# Calculated change in volume per atom and maximum gap near the Fermi level for point defects in crystals that contain titanium

The table lists the change in volume per atom and maximum gap near the Fermi level of 13 point defects in crystals that contain titanium, calculated with PBE in the unnamed plane-wave code.

| crystal | crystal structure | defect | change in volume (%) | max. gap near the Fermi level (eV) |
|---|---|---|---|---|
| La2Ti2O7 | Cmc2_1 | Ce-doped, cell of 44 atoms | -0.964 | 2.77 |
| Ba2ZrTiO6 | Amm2 | Ga-doped, cell of 40 atoms | -0.044 | 2.96 |
| Ba4Ti2PtO10 | Cmce | V-doped, cell of 34 atoms | -0.423 | 1.11 |
| ZrTi3O8 | C222 | 16.7% Ta | 1.978 | 2.49 |
| BaSrTi2O6 | P4mm | Zr-doped, cell of 30 atoms | 2.249 | 1.90 |
| ZrTiPb2O6 | Pmm2 | Bi-doped, cell of 30 atoms | -0.767 | 2.51 |
| Ti3Sn3N8 | P-6 | 4.17% C | 0.921 | 0.73 |
| TiSiC2 | R3m | As-doped, cell of 48 atoms | 2.461 | 0.48 |
| Zr3TiO8 | I-42m | Hf-doped, cell of 48 atoms | -0.094 | 3.40 |
| SrTiO3 | cubic perovskite | Ga-doped, cell of 40 atoms | 0.179 | 1.91 |
| MgTiO3 | R-3 | Sb-doped, cell of 40 atoms | 2.919 | 1.88 |
| Ba2TiSnO6 | Fm-3m | Fe-doped, cell of 40 atoms | -0.284 | 0.65 |
| TiSn3S8 | R-3m | Nb-doped, cell of 48 atoms | -0.130 | 0.43 |

The maximum gap near the Fermi level gives no useful indication of the change in volume per atom here. Hf-doped Zr3TiO8 has the largest maximum gap near the Fermi level in the table, at 3.40 eV, and Nb-doped TiSn3S8 the smallest, at 0.43 eV.

Averaged over the 10 crystals that contain oxygen, the maximum gap near the Fermi level is 2.16 eV. The other crystals average 0.55 eV. Similar maximum gaps near the Fermi level, 1.90 eV for Zr-doped BaSrTi2O6 and 1.91 eV for Ga-doped SrTiO3, go with distinct changes in volume per atom, 2.249 % and 0.179 %.